This table holds the volume per atom, Fermi velocity and density of states near the Fermi level for 9 crystals of space group R3m that contain nitrogen. None of it is measured: the numbers were computed with PBE, using VASP.

| crystal | volume per atom (Å³) | mean Fermi velocity (×10⁵ m/s) | DOS within 0.2 eV of the Fermi level (states/eV per atom) |
|---|---|---|---|
| TaMoN | 12.84 | 3.85 | 0.62 |
| TiNbN2 | 12.92 | 3.89 | 0.59 |
| TiAlN2 | 11.47 | 2.40 | 0.48 |
| VWCN | 9.92 | 4.44 | 0.45 |
| CrMoCN | 9.68 | 3.43 | 0.39 |
| NbCrCN | 10.05 | 4.01 | 0.31 |
| CaTiPN | 15.07 | 5.03 | 0.25 |
| CaZrPN | 16.97 | 5.26 | 0.16 |
| CaHfPN | 16.65 | 5.49 | 0.16 |

- The 3 crystals that contain calcium have a mean density of states near the Fermi level of 0.19 states/eV per atom. The others average 0.47 states/eV per atom.
- The density of states near the Fermi level and the Fermi velocity mostly move in opposite directions here, with a few crystals out of step.
- An exception to watch for is TaMoN. Its density of states near the Fermi level of 0.62 states/eV per atom is above the 0.48 states/eV per atom of TiAlN2, and still its Fermi velocity (3.85 ×10⁵ m/s) is higher than that of TiAlN2 (2.40 ×10⁵ m/s).